Computed maximum zone-centre phonon frequency without LO shift and density of crystals of three elements

We calculated the maximum zone-centre phonon frequency without LO shift and density of 11 crystals of three elements with PET-OMAD-S. The runs were done in UPET 0.3.1. The table below collects the results. The mean atomic mass is not a computed result. It follows directly from the chemical formula.

\begin{tabular}{lrrrr}
\hline
crystal & structure & max. phonon at Γ, no LO shift (cm⁻¹) & density (g/cm³) & mean atomic mass (u) \\
\hline
AgAuS & Cmcm & 324.12 & 9.43 & 112.3 \\
ZnGa2Pt & P-3m1 & 249.99 & 9.55 & 100.0 \\
NiRu2Mo & P-6m2 & 245.92 & 11.21 & 89.2 \\
Cd3SeS2 & P3m1 & 288.47 & 5.14 & 80.1 \\
LiPd2Ge & Heusler & 410.80 & 9.08 & 73.1 \\
GaAgC & half-Heusler & 163.73 & 7.76 & 63.2 \\
BaLi2Ga2 & I4/mmm & 292.72 & 4.15 & 58.1 \\
Nb2SiC & Pmc2\_1 & 580.13 & 6.82 & 56.5 \\
GaAl3As4 & I-42m & 362.31 & 4.09 & 56.3 \\
NbAlN & P4/nmm & 640.30 & 5.70 & 44.6 \\
Si6SnC3 & Cm & 913.54 & 3.91 & 32.3 \\
\hline
\end{tabular}

At 913.54 cm⁻¹, Si6SnC3 shows the highest maximum zone-centre phonon frequency without LO shift of the set. GaAgC shows the lowest, with 163.73 cm⁻¹. In most cases, the crystals with a higher mean atomic mass have a lower maximum zone-centre phonon frequency without LO shift. AgAuS and GaAgC form an exception. AgAuS leads in mean atomic mass, with 112.3 u against 63.2 u. Its maximum zone-centre phonon frequency without LO shift is higher nonetheless, with 324.12 cm⁻¹ against 163.73 cm⁻¹. For the 4 crystals that contain gallium, the maximum zone-centre phonon frequency without LO shift averages 267.19 cm⁻¹. For the others, it averages 486.18 cm⁻¹.